Listed here are 8 point defects in crystals that contain germanium with their maximum shift of a host atom, defect formation energy and outward shift of the neighbours, calculated at the PBE level using the unnamed plane-wave code.

```
crystal,crystal structure,defect,max. shift of a host atom (Å),defect formation energy (eV),mean outward shift of neighbours (Å)
SnGeSiC,R3m,"Si vacancy, cell of 27 atoms",0.44,2.38,-0.011
Si6GeSn,P-42m,"Ge vacancy, cell of 31 atoms",0.55,2.59,-0.302
Si2GeO6,C2,"Ge vacancy, cell of 35 atoms",0.16,12.35,0.002
Zn2GeSnN4,Pc,"N vacancy (site 4 of 4), cell of 31 atoms",0.25,1.85,0.051
SiGe2Pb,R3m,"Pb vacancy, cell of 27 atoms",0.85,0.32,-0.594
Si3Ge3Sn2,Pm,"Sn-on-Si antisite (next to 1 Ge and 3 Sn), cell of 32 atoms",0.18,0.36,0.177
Ni3IrSi2Ge2,I4mm,"Ir-on-Ni antisite (next to 4 Ge and 2 Si), cell of 32 atoms",0.15,0.12,0.024
Zn2GeSnO6,R3,"Ge-on-Zn antisite (site 2 of 2), cell of 40 atoms",0.13,2.03,0.131
```

- Where one crystal has a larger maximum shift of a host atom than another, its outward shift of the neighbours is in most cases smaller.
- Compared with the Ge vacancy in Si2GeO6, the N vacancy in Zn2GeSnN4 has a larger maximum shift of a host atom, 0.25 Å against 0.16 Å. Its outward shift of the neighbours, however, is larger: 0.051 Å for the N vacancy in Zn2GeSnN4 and 0.002 Å for the Ge vacancy in Si2GeO6.
- The Sn-on-Si antisite in Si3Ge3Sn2 and the Ir-on-Ni antisite in Ni3IrSi2Ge2 form another exception. In my results the maximum shift of a host atom of the Sn-on-Si antisite in Si3Ge3Sn2 is 0.18 Å and that of the Ir-on-Ni antisite in Ni3IrSi2Ge2 is 0.15 Å, making it the larger maximum shift of a host atom of the two. The outward shift of the neighbours of the Sn-on-Si antisite in Si3Ge3Sn2, however, is 0.177 Å, which is larger than the 0.024 Å found for the Ir-on-Ni antisite in Ni3IrSi2Ge2.
- Of the crystals in the table, the Sn-on-Si antisite in Si3Ge3Sn2 has the largest outward shift of the neighbours (0.177 Å) and the Pb vacancy in SiGe2Pb the smallest (−0.594 Å).

All defects considered here are neutral. Their energies are given for atoms exchanged with the pure elements.